# Maximum atomic spin moments for crystals of space group C2/m

This page collects calculated maximum atomic spin moments for 18 crystals of space group C2/m. The calculations used LDA as implemented in VASP 6.6.1. All calculations start from structures relaxed with PBEsol. The column for mean atomic mass is taken from the formula of each crystal rather than calculated.

| crystal | mean atomic mass (u) | max. spin moment of an atom (μB) |
|---|---|---|
| VAu4 | 167.8 | 1.77 |
| Mn2PtIr | 124.3 | 1.28 |
| CoRu5Sn6 | 106.4 | 0.89 |
| Ta4Cr2N3 | 96.6 | 0.49 |
| Mn2CoIr | 90.3 | 0.00 |
| Ni7Pt | 75.7 | 0.67 |
| V3MoSe8 | 73.4 | 0.93 |
| Mn5Se8 | 69.7 | 2.35 |
| V3Se4 | 67.0 | 1.43 |
| FeCo2Ni3 | 58.3 | 2.53 |
| Fe3Ni | 56.6 | 2.00 |
| Mn3Fe4Co | 55.9 | 2.17 |
| FeCo3Si2 | 48.1 | 2.20 |
| Mn2NiS4 | 42.4 | 0.76 |
| Mn5S8 | 40.9 | 1.77 |
| Mn5O8 | 31.0 | 3.79 |
| Cu2P2O7 | 27.4 | 0.51 |
| MnCrB8 | 19.3 | 0.40 |

No clear trend connects the mean atomic mass with the maximum atomic spin moment here. Replacing the element by the next one down its group changes the maximum atomic spin moment in both directions: Mn5O8 3.79 μB, Mn5S8 1.77 μB, Mn5Se8 2.35 μB. At the two ends of the maximum atomic spin moment range are Mn5O8, with 3.79 μB, and Mn2CoIr, with 0.00 μB. Among the 4 crystals that contain iron, the maximum atomic spin moment averages 2.23 μB. The other crystals average 1.22 μB.